Computed defect formation energy and density of states near the Fermi level for point defects in crystals that contain silicon

The table lists the defect formation energy and density of states near the Fermi level of 13 point defects in crystals that contain silicon, calculated with PBEsol in GPAW.

```json
[
  {"crystal": "HfTiSi4", "crystal structure": "Amm2", "defect": "Ti vacancy, cell of 29 atoms", "defect formation energy (eV)": 2.78, "DOS within 0.4 eV of the Fermi level (states/eV per atom)": 0.25},
  {"crystal": "W2Mo2Si7Ge", "crystal structure": "Pm", "defect": "Ge-on-Mo antisite (site 2 of 2), cell of 24 atoms", "defect formation energy (eV)": 5.54, "DOS within 0.4 eV of the Fermi level (states/eV per atom)": 0.30},
  {"crystal": "SiPb3C2", "crystal structure": "–", "defect": "Si vacancy, sheet, cell of 23 atoms", "defect formation energy (eV)": 2.20, "DOS within 0.4 eV of the Fermi level (states/eV per atom)": 0.36},
  {"crystal": "V2Co3Si4", "crystal structure": "P-3m1", "defect": "Si interstitial, cell of 37 atoms", "defect formation energy (eV)": -1.90, "DOS within 0.4 eV of the Fermi level (states/eV per atom)": 0.49},
  {"crystal": "Co3NiSi8", "crystal structure": "Cmmm", "defect": "Co vacancy (site 2 of 2), cell of 23 atoms", "defect formation energy (eV)": 2.76, "DOS within 0.4 eV of the Fermi level (states/eV per atom)": 0.26},
  {"crystal": "Si2GeC", "crystal structure": "P-4m2", "defect": "Si-on-Ge antisite, cell of 32 atoms", "defect formation energy (eV)": -0.22, "DOS within 0.4 eV of the Fermi level (states/eV per atom)": 0.20},
  {"crystal": "HfCo2Si2", "crystal structure": "I4/mmm", "defect": "Si vacancy, cell of 24 atoms", "defect formation energy (eV)": 3.43, "DOS within 0.4 eV of the Fermi level (states/eV per atom)": 0.69},
  {"crystal": "HfSi", "crystal structure": "Pnma", "defect": "Si-on-Hf antisite, cell of 32 atoms", "defect formation energy (eV)": 2.16, "DOS within 0.4 eV of the Fermi level (states/eV per atom)": 0.35},
  {"crystal": "Si7Ge", "crystal structure": "R3", "defect": "Ge-on-Si antisite (site 2 of 3), cell of 32 atoms", "defect formation energy (eV)": -0.99, "DOS within 0.4 eV of the Fermi level (states/eV per atom)": 0.14},
  {"crystal": "CoNi3Si8", "crystal structure": "Pmmm", "defect": "Ni vacancy (site 1 of 2), cell of 23 atoms", "defect formation energy (eV)": 2.56, "DOS within 0.4 eV of the Fermi level (states/eV per atom)": 0.26},
  {"crystal": "NiPtSi2", "crystal structure": "P4mm", "defect": "Si vacancy (next to 2 Ni, 4 Pt and 4 Si), cell of 31 atoms", "defect formation energy (eV)": 0.67, "DOS within 0.4 eV of the Fermi level (states/eV per atom)": 0.19},
  {"crystal": "Si2Ge5C5", "crystal structure": "Pm", "defect": "C-on-Si antisite (3-fold site), cell of 24 atoms", "defect formation energy (eV)": 3.49, "DOS within 0.4 eV of the Fermi level (states/eV per atom)": 0.14},
  {"crystal": "Si3Sn", "crystal structure": "C2/m", "defect": "Sn interstitial, cell of 33 atoms", "defect formation energy (eV)": 1.03, "DOS within 0.4 eV of the Fermi level (states/eV per atom)": 0.24}
]
```

No crystal in the table exceeds the defect formation energy of the Ge-on-Mo antisite in W2Mo2Si7Ge (5.54 eV), and none falls below that of the Si interstitial in V2Co3Si4 (-1.90 eV). No evident pattern links the density of states near the Fermi level to the defect formation energy among these crystals.

Energies are for neutral defects whose atoms are exchanged with the pure elements.